Below are the band gap and volume per atom of 12 crystals of space group R3m that contain oxygen. They were calculated with SIESTA, using vdW-DF-cx. The mean atomic mass followed from the formula and was not part of the calculated results.

```json
[
  {"crystal": "InCuO2", "band gap (eV)": 0.00, "mean atomic mass (u)": 52.6, "volume per atom (Å³)": 13.8},
  {"crystal": "InGaZnO4", "band gap (eV)": 1.18, "mean atomic mass (u)": 44.8, "volume per atom (Å³)": 12.0},
  {"crystal": "Ca2Zn5O7", "band gap (eV)": 1.19, "mean atomic mass (u)": 37.1, "volume per atom (Å³)": 13.3},
  {"crystal": "Mg2Zn5O7", "band gap (eV)": 1.23, "mean atomic mass (u)": 34.8, "volume per atom (Å³)": 12.0},
  {"crystal": "MgZnO2", "band gap (eV)": 1.76, "mean atomic mass (u)": 30.4, "volume per atom (Å³)": 12.2},
  {"crystal": "KNbO3", "band gap (eV)": 1.92, "mean atomic mass (u)": 36.0, "volume per atom (Å³)": 12.9},
  {"crystal": "BaTiO3", "band gap (eV)": 2.24, "mean atomic mass (u)": 46.6, "volume per atom (Å³)": 12.9},
  {"crystal": "ZrTiPb2O6", "band gap (eV)": 2.53, "mean atomic mass (u)": 64.9, "volume per atom (Å³)": 13.4},
  {"crystal": "KNO3", "band gap (eV)": 2.78, "mean atomic mass (u)": 20.2, "volume per atom (Å³)": 15.1},
  {"crystal": "ScSbO3", "band gap (eV)": 2.80, "mean atomic mass (u)": 42.9, "volume per atom (Å³)": 14.5},
  {"crystal": "KBrO3", "band gap (eV)": 3.00, "mean atomic mass (u)": 33.4, "volume per atom (Å³)": 16.4},
  {"crystal": "LaSbO3", "band gap (eV)": 3.19, "mean atomic mass (u)": 61.7, "volume per atom (Å³)": 20.7}
]
```

A larger volume per atom generally went together with a larger band gap. InCuO2 was an exception when compared with MgZnO2. Its volume per atom was larger, 13.8 Å³ against 12.2 Å³, and yet its band gap was smaller, 0.00 eV against 1.76 eV. Although Ca2Zn5O7 and ZrTiPb2O6 were nearly matched in volume per atom (13.3 Å³ against 13.4 Å³), the band gap came out at 1.19 eV for Ca2Zn5O7 and 2.53 eV for ZrTiPb2O6.